## Calculated outward shift of the neighbours, maximum shift of a host atom and defect formation energy for phosphorus vacancies in crystals that contain phosphorus

The table lists the outward shift of the neighbours, maximum shift of a host atom and defect formation energy of 14 phosphorus vacancies in crystals that contain phosphorus, calculated with r2SCAN in VASP.

```
crystal	crystal structure	defect	mean outward shift of neighbours (Å)	max. shift of a host atom (Å)	defect formation energy (eV)
In5As2P3	Imm2	P vacancy (site 1 of 2), cell of 29 atoms	-0.240	0.4	2.9
In3SbP2	C222	P vacancy (site 2 of 3), cell of 23 atoms	-0.229	0.5	2.3
In6AsP5	C222	P vacancy (site 2 of 3), cell of 23 atoms	-0.217	0.4	2.8
In2PN	R3m	P vacancy, cell of 27 atoms	-0.186	0.4	0.7
In5Sb2P3	R3m	P vacancy (site 3 of 3), cell of 29 atoms	-0.181	0.5	2.8
Ga5SbAsP3	R3m	P vacancy (site 2 of 3), cell of 29 atoms	-0.176	0.4	3.8
Al4InAs2P3	R3m	P vacancy (next to 3 Al and 1 In), cell of 29 atoms	-0.163	0.7	4.2
Al3BAs2P2	P3m1	P vacancy (next to 4 Al), cell of 31 atoms	-0.149	0.2	4.4
Al2AsP	Pm	P vacancy (site 1 of 3), cell of 23 atoms	-0.122	0.4	4.6
GaAlP2	R3m	P vacancy (next to 1 Al and 3 Ga), cell of 31 atoms	-0.117	0.3	3.8
Hf2Nb2PC2N	I4/mmm	P vacancy, cell of 31 atoms	-0.109	0.1	-0.4
GaIn2AsP2	P3m1	P vacancy (next to 3 Ga and 1 In), cell of 23 atoms	-0.086	0.8	2.9
Sr3P4	Fdd2	P vacancy (8-fold site), cell of 27 atoms	0.020	0.1	1.8
CuP2	P2_1/c	P vacancy (4-fold site), cell of 23 atoms	0.034	0.5	2.6
```

The P vacancy in CuP2 has the largest outward shift of the neighbours in the table (0.034 Å). The smallest outward shift of the neighbours is found for the P vacancy in In5As2P3 (-0.240 Å). The table shows no clear relation between maximum shift of a host atom and outward shift of the neighbours. Averaged over the 7 crystals that contain indium, the outward shift of the neighbours is -0.186 Å, compared with -0.088 Å for the rest. Here the defects are neutral. In computing their energies, atoms are taken from or returned to the pure elements.